**Calculated lattice parameter a, Fermi velocity and density of states near the Fermi level for crystals with the hcp structure**

This table holds calculated values of lattice parameter a, Fermi velocity and density of states near the Fermi level for 8 crystals with the hcp structure. The calculations used TPSS and were run in VASP.

| crystal | a (Å) | mean Fermi velocity (×10⁵ m/s) | DOS within 0.2 eV of the Fermi level (states/eV per atom) |
|---|---|---|---|
| Pd | 2.7394 | 2.50 | 2.291 |
| Y | 3.6385 | 2.67 | 1.950 |
| Cr | 2.4555 | 3.37 | 1.452 |
| Rh | 2.7085 | 4.03 | 1.671 |
| Nb | 2.8591 | 4.69 | 1.377 |
| Ir | 2.7356 | 5.33 | 1.213 |
| Ru | 2.7073 | 6.84 | 0.792 |
| Sn | 3.4099 | 12.20 | 0.527 |

The lattice parameter a is largest for Y at 3.6385 Å and smallest for Cr at 2.4555 Å. Across the table, the density of states near the Fermi level and the lattice parameter a vary without a clear connection.